### Bulk modulus and Young's modulus computed for a set of crystals of space group C2/m

Calculations with PET-OMat-S in UPET gave the bulk modulus and Young's modulus of the 15 crystals of space group C2/m listed here. The column for mean atomic mass was derived from the chemical formula, not calculated.

| crystal | bulk modulus (GPa) | mean atomic mass (u) | Young's modulus (GPa) |
|---|---|---|---|
| Ta3Nb2C5 | 302.2 | 79 | 439.3 |
| Mg2MnB6 | 224.0 | 19 | 377.4 |
| W3MoSi6Ge2 | 200.1 | 80 | 357.6 |
| Nb3CN2 | 281.0 | 53 | 339.6 |
| ZrMo3N4 | 267.1 | 54 | 252.9 |
| YInN2 | 146.7 | 58 | 222.7 |
| YAlIn2N4 | 160.3 | 50 | 222.1 |
| Nb3Al8 | 125.7 | 45 | 211.9 |
| Y5Al3N8 | 107.6 | 40 | 184.2 |
| AgAuPd2 | 136.5 | 129 | 112.8 |
| In2Ni3Bi2 | 83.6 | 118 | 87.7 |
| Al8Si3C3 | 92.4 | 24 | 87.7 |
| Ta2O5 | 79.8 | 63 | 68.8 |
| CuAu4 | 134.2 | 170 | 45.6 |
| CsYAg8 | 13.1 | 108 | 23.6 |

As a tendency, the bulk modulus was higher for crystals with a higher Young's modulus. Against this tendency, the bulk modulus of In2Ni3Bi2 (83.6 GPa) was lower than that of CuAu4 (134.2 GPa), even though its Young's modulus was higher (87.7 GPa against 45.6 GPa). The 3 crystals that contain niobium had a mean Young's modulus of 330.3 GPa, the others one of 170.3 GPa. Of all entries, the Young's modulus of Ta3Nb2C5 was highest (439.3 GPa), and that of CsYAg8 was lowest (23.6 GPa).